### Band gaps for crystals that contain niobium

Below are the band gaps of 6 crystals that contain niobium. These were computed, not measured. We used rSCAN as run in GPAW. A prior relaxation with HSE06 supplied the crystal structures. The mean atomic mass came from the formula alone, not from the calculations.

| crystal | mean atomic mass (u) | band gap (eV) |
|---|---|---|
| BaNbNO2 | 55.25 | 1.952 |
| KNbO3 | 36.00 | 2.019 |
| CsNbO3 | 54.76 | 2.064 |
| SrNbNO2 | 45.31 | 2.148 |
| NaNbO3 | 32.78 | 2.187 |
| CaNbNO2 | 35.80 | 2.386 |

We saw a tendency in the table. Where the mean atomic mass was higher, the band gap was mostly smaller. An exception appeared with CsNbO3. Its mean atomic mass of 54.76 u exceeded the 36.00 u of KNbO3. Its band gap of 2.064 eV was nonetheless larger than that of KNbO3, which was 2.019 eV. CaNbNO2 had the largest band gap in the table, 2.386 eV. BaNbNO2 had the smallest, 1.952 eV. A calculation of this kind says nothing on whether a crystal can be made. Some of these are known only on paper.